For 8 point defects in crystals that contain copper, the change in volume per atom, density of states near the Fermi level and distance to the site's neighbours were computed at the r2SCAN level with VASP. The results are collected in the table.

| crystal | crystal structure | defect | change in volume (%) | DOS within 0.4 eV of the Fermi level (states/eV per atom) | mean distance to neighbours (Å) |
|---|---|---|---|---|---|
| Cu3Au3Sn5Bi | P3m1 | 16.7% Ag | 0.10 | 0.356 | 2.885 |
| Cu3Sn | P6_3/mmc | 5.56% Pt | 1.16 | 0.272 | 2.743 |
| Al3Cu3Ag | R3m | 16.7% Sn | 6.81 | 0.300 | 3.139 |
| Cu3Sn4O12 | Im-3 | 25% Ge | −4.36 | 0.229 | 1.922 |
| Al4Ni3Cu | P4/mmm | Pt-doped, cell of 32 atoms | 1.56 | 0.307 | 2.585 |
| CuPd | CsCl type | 12.5% Pt | 2.17 | 0.759 | 2.651 |
| Al2CuIr | P4/mmm | 25% Zn | −0.03 | 0.262 | 2.592 |
| SrCu4As2 | R-3m | 25% Si | −0.60 | 0.241 | 2.716 |

Crystals with a larger change in volume per atom tend to have a higher density of states near the Fermi level as well. Against this trend, the density of states near the Fermi level of Al3Cu3Ag with 16.7% Sn (0.300 states/eV per atom) is lower than that of Cu3Au3Sn5Bi with 16.7% Ag (0.356 states/eV per atom), even though the change in volume per atom of Al3Cu3Ag with 16.7% Sn (6.81 %) is larger than that of Cu3Au3Sn5Bi with 16.7% Ag (0.10 %).